# Crystals that contain potassium: calculated effective electron mass and band gap

The table lists the effective electron mass and band gap of 14 crystals that contain potassium, as calculated at the PBEsol level with VASP.

```
crystal     structure  electron mass (mₑ)  band gap (eV)
K2Na3CuSb2        R3m                0.16            0.7
K3BiCl6         Fm-3m                0.65            3.9
KLiCu2Te2       P-3m1                0.16            0.8
KIO4           I4_1/a                0.68            2.3
K2AlInTe4       I-42m                0.31            1.2
K4TiCO6            C2                0.62            3.7
K3TaSb2O9        Cmmm                0.23            0.5
KLaHfSnO6      P4/mmm                0.47            2.5
K2MgHfO4         C2/m                0.75            3.7
KNa3In4Te8       P422                0.21            0.6
K2Sn2Se5         C2/c                0.22            0.9
Cs3KAg4O4        Imm2                0.44            1.5
K2ZnCdF6       P4/mmm                0.45            2.9
K3SbS3            R3c                1.09            2.5
```

A mean effective electron mass of 0.23 mₑ is obtained for the 3 crystals that contain tellurium, compared with 0.52 mₑ for the rest. Where the band gap is larger, the effective electron mass is mostly larger too. K3BiCl6 goes against this: its band gap is larger than that of K3SbS3 (3.9 eV against 2.5 eV), yet its effective electron mass is smaller (0.65 mₑ against 1.09 mₑ). A further exception is observed for KLiCu2Te2 and K3TaSb2O9: the band gap of KLiCu2Te2 is larger (0.8 eV against 0.5 eV), but its effective electron mass is smaller than that of K3TaSb2O9 (0.16 mₑ against 0.23 mₑ).